### Density and volume per atom of crystals of space group Fm-3m

The density and volume per atom of 14 crystals of space group Fm-3m were computed with PET-MAD-S 1.6+D3(BJ) in UPET. The table collects the results. The column for mean atomic mass is derived from the formula alone.

\begin{tabular}{lrrr}
\hline
crystal & density (g/cm³) & volume per atom (Å³) & mean atomic mass (u) \\
\hline
Ba2SnPbO6 & 7.8 & 14.869 & 70 \\
Ba2MgSO6 & 6.0 & 11.744 & 43 \\
Li3Bi & 5.3 & 17.969 & 57 \\
Cs2AlAgF6 & 5.3 & 16.151 & 51 \\
Sr2ZrTiO6 & 5.3 & 12.902 & 41 \\
Cs2InAgBr6 & 4.9 & 33.033 & 97 \\
Cs2PdBr6 & 4.8 & 32.958 & 95 \\
Cs2PdF6 & 4.5 & 19.781 & 54 \\
Rb2TeBr6 & 4.2 & 34.300 & 86 \\
Cs2PbCl6 & 4.0 & 31.300 & 76 \\
K3Bi & 3.6 & 37.923 & 82 \\
Li3Sb & 3.5 & 16.700 & 36 \\
Li3As & 2.9 & 13.714 & 24 \\
K2NaAsCl6 & 2.4 & 26.772 & 39 \\
\hline
\end{tabular}

Of all entries, K3Bi has the largest volume per atom (37.923 Å³). Ba2MgSO6 has the smallest (11.744 Å³). The volume per atom tends to be larger in crystals whose mean atomic mass is higher. The tendency does not hold for Ba2SnPbO6 and K2NaAsCl6. Although the mean atomic mass of Ba2SnPbO6 is higher (70 u against 39 u), its volume per atom is smaller (14.869 Å³ against 26.772 Å³). The mean volume per atom is 33.430 Å³ over the 3 crystals that contain bromine and 19.984 Å³ over the remaining ones.